This table covers 11 crystals that contain silver. Their maximum atomic spin moments come from PBE calculations run in Quantum ESPRESSO. All calculations use structures previously relaxed with PBEsol. The mean atomic mass is not a calculated result but follows from the formula.

```
crystal                    max. spin moment of an atom (μB)  mean atomic mass (u)
CoAg (Cmmm)                                           1.838                  83.4
FeAgO2 (R-3m)                                         0.961                  48.9
FeAg3 (Cu3Au type)                                    3.016                  94.9
Al2CoAg (P4/mmm)                                      0.530                  55.2
MnAgF3 (cubic perovskite)                             3.943                  44.0
Co2NiAg (R3m)                                         1.801                  71.1
In2Co3Cu3Ag3Pd (P3m1)                                 1.678                  85.6
CrAgO2 (R-3m)                                         1.925                  48.0
NiAg (Cmmm)                                           0.343                  83.3
AgRu (Cmmm)                                           0.841                 104.5
HfCrAgS4 (P2/m)                                       2.632                  66.7
```

The maximum atomic spin moment and the mean atomic mass vary here without an evident connection. At 3.943 μB, the maximum atomic spin moment of MnAgF3 is the largest in the set, and at 0.343 μB, that of NiAg is the smallest.